# Table of formation energy and net spin moment per atom: crystals of three elements

Calculated values of formation energy and net spin moment per atom follow for 17 crystals of three elements. Method: PBE. Program: GPAW. Mean atomic mass is taken from the formula rather than calculated.

| crystal | structure | formation energy (eV/atom) | mean atomic mass (u) | net moment per atom (μB) |
|---|---|---|---|---|
| MnCoNi2 | F-43m | 0.068 | 58 | 1.55 |
| MnFe2Co | C2/m | 0.049 | 56 | 2.03 |
| MnCo2Ni | P4mm | 0.039 | 58 | 0.96 |
| FeNi2Pt | P-3m1 | −0.014 | 92 | 1.09 |
| MnCoSe | half-Heusler | −0.024 | 64 | 1.33 |
| VFe2Sn | I4/mmm | −0.044 | 70 | 0.00 |
| TaCo4W | F-43m | −0.093 | 100 | 0.21 |
| FePd2Pt3 | Pmmm | −0.105 | 142 | 0.66 |
| ZrCo2H4 | I4_1/a | −0.208 | 30 | 0.34 |
| MnSnS3 | R3 | −0.444 | 54 | 0.60 |
| Cr2CuSe4 | spinel | −0.489 | 69 | 0.74 |
| RbFeTe2 | C2/c | −0.494 | 99 | 0.00 |
| Al2CoNi | I4/mmm | −0.594 | 43 | 0.18 |
| VFeO4 | Cmcm | −1.794 | 28 | 0.83 |
| Ta2Cu2O7 | C2/m | −1.839 | 55 | 0.00 |
| NbCrO4 | I4_1md | −2.379 | 35 | 0.50 |
| TiNbO4 | Imm2 | −2.748 | 34 | 0.11 |

The tendency is for the formation energy to be higher in crystals whose net spin moment per atom is larger. VFeO4 goes against this. Its net spin moment per atom is larger than that of VFe2Sn (0.83 μB against 0.00 μB), yet its formation energy is lower (−1.794 eV/atom against −0.044 eV/atom). Mean net spin moment per atom: 1.29 μB for the 5 crystals that contain manganese, 0.39 μB for the rest.